For 10 crystals of space group R-3m, the Debye temperature and elastic constant C33 were computed at the MACE-MPA-0 level with MACE 0.3.16. The table gives the results.

```
crystal     elastic Debye temperature (K)  C33 (GPa)
Ti3AlN4                             850.0        496
ZrGeO4                              525.6        255
Li2NbFe3O8                          522.1        238
MgCd4O5                             371.4        211
NaLi3Nb4N8                          611.0        166
Sc2AsSe                             387.0        119
Cd4SnS5                             262.0        104
Al4Ga3Tl                            161.2         59
KDyTe2                              180.4         46
RbKSn2O3                            227.5         28
```

Crystals with a higher Debye temperature mostly have a higher elastic constant C33 as well. Compare NaLi3Nb4N8 and Li2NbFe3O8: the Debye temperature is 611.0 K for NaLi3Nb4N8 and 522.1 K for Li2NbFe3O8, while the elastic constant C33 is 166 GPa and 238 GPa. Against the tendency, the elastic constant C33 of NaLi3Nb4N8 is lower. The elastic constant C33 spans from 28 GPa for RbKSn2O3 to 496 GPa for Ti3AlN4.